For 14 crystals that contain lanthanum, the volume per atom, shear modulus and elastic constant C11 given here were calculated with PBE, using VASP.

```
crystal,structure,volume per atom (Å³),shear modulus (GPa),C11 (GPa)
LaAlO3,cubic perovskite,11.1,129.34,329.3
LaGa2BiO6,P4/mmm,12.0,92.11,286.5
NaLaHf2O6,P4/mmm,13.8,85.06,323.8
LaGaO3,R-3c,12.2,75.33,278.7
LaN,rock salt,18.7,67.50,205.4
LaY2ScO6,R3,14.5,55.51,241.0
LaPd3,Cu3Au type,18.9,46.04,165.8
Li3LaAsP,P3m1,18.5,41.54,117.1
LaTlO3,cubic perovskite,16.0,36.44,224.1
La3AlB,Pm-3m,29.6,24.95,81.7
La3Sn,Cu3Au type,32.1,23.80,66.0
NaLaSbI,P4/mmm,35.1,18.43,64.3
La2CdS4,spinel,29.2,18.38,73.9
La2Se2S,P-6m2,35.1,10.48,72.5
```

- Among these crystals, LaAlO3 has the highest shear modulus, at 129.34 GPa, and La2Se2S the lowest, at 10.48 GPa.
- In general, the shear modulus tends to be higher where the elastic constant C11 is higher, though not in every case.
- For LaTlO3 (elastic constant C11 224.1 GPa, shear modulus 36.44 GPa) and LaPd3 (elastic constant C11 165.8 GPa, shear modulus 46.04 GPa), the tendency fails: the higher elastic constant C11 belongs to LaTlO3, yet its shear modulus is lower.
- The 6 crystals that contain oxygen have a mean shear modulus of 78.97 GPa, and the others one of 31.39 GPa.